The table lists the volume per atom and formation energy of 11 crystals that contain indium. The values were calculated with PBE+U in VASP 6.6.1.

| crystal | volume per atom (Å³) | formation energy (eV/atom) |
|---|---|---|
| CrInTl2F6 (Fm-3m) | 18.69 | -2.441 |
| Eu2In3Au (Cmcm) | 28.33 | -0.563 |
| In2FeNiF7 (Imm2) | 15.69 | -2.305 |
| Sr2VInO5 (Ima2) | 15.46 | -2.631 |
| GdIn3AgRh (Pmma) | 22.22 | -0.374 |
| Eu2Tb3In3 (P6_3/mcm) | 31.15 | -0.237 |
| Ca2VInO5 (Ima2) | 13.59 | -2.721 |
| RbInNi2F10 (Pmma) | 13.42 | -2.274 |
| Mg4CrInO7 (P6_3/mmc) | 12.25 | -2.632 |
| GdIn2Rh4Ge4 (I-42m) | 19.10 | -0.583 |
| Ca3Gd2In2Sb6 (Pbam) | 30.34 | -0.760 |

Most crystals with a higher formation energy also show a larger volume per atom. GdIn3AgRh goes against this tendency when set beside Ca3Gd2In2Sb6. Its formation energy is higher (-0.374 eV/atom against -0.760 eV/atom). Its volume per atom is smaller (22.22 Å³ against 30.34 Å³). The 3 crystals that contain oxygen have a mean volume per atom of 13.77 Å³. The others have a mean of 22.37 Å³.